Results for crystals of two elements, density of states near the Fermi level, degree of spin polarisation near the Fermi level and maximum atomic spin moment

All 8 crystals of two elements in the table were run through GPAW 26.7.0 with PBEsol to obtain their density of states near the Fermi level, degree of spin polarisation near the Fermi level and maximum atomic spin moment.

```
crystal  structure  DOS within 0.2 eV of the Fermi level (states/eV per atom)  degree of spin polarisation (%)  max. spin moment of an atom (μB)
Co4Ag           C2                                                      1.001                            66.89                              1.71
CoCu          Pmmn                                                      0.854                            61.63                              1.53
CoPt          P2/m                                                      1.042                            57.78                              1.86
Fe3Ni5          Pm                                                      1.008                            53.93                              2.59
AlFe         P2_13                                                      0.993                            35.69                              1.65
CoRu2     fluorite                                                      1.464                            13.20                              1.01
RhRu     CsCl type                                                      2.073                            11.44                              0.29
V3Al         Pm-3n                                                      1.850                             1.51                              0.15
```

On the whole, degree of spin polarisation near the Fermi level and density of states near the Fermi level move in opposite directions. Where the degree of spin polarisation near the Fermi level is higher, the density of states near the Fermi level is mostly lower. Compared with AlFe, CoPt has a higher degree of spin polarisation near the Fermi level, 57.78 % against 35.69 %, and nevertheless a higher density of states near the Fermi level, 1.042 states/eV per atom against 0.993 states/eV per atom.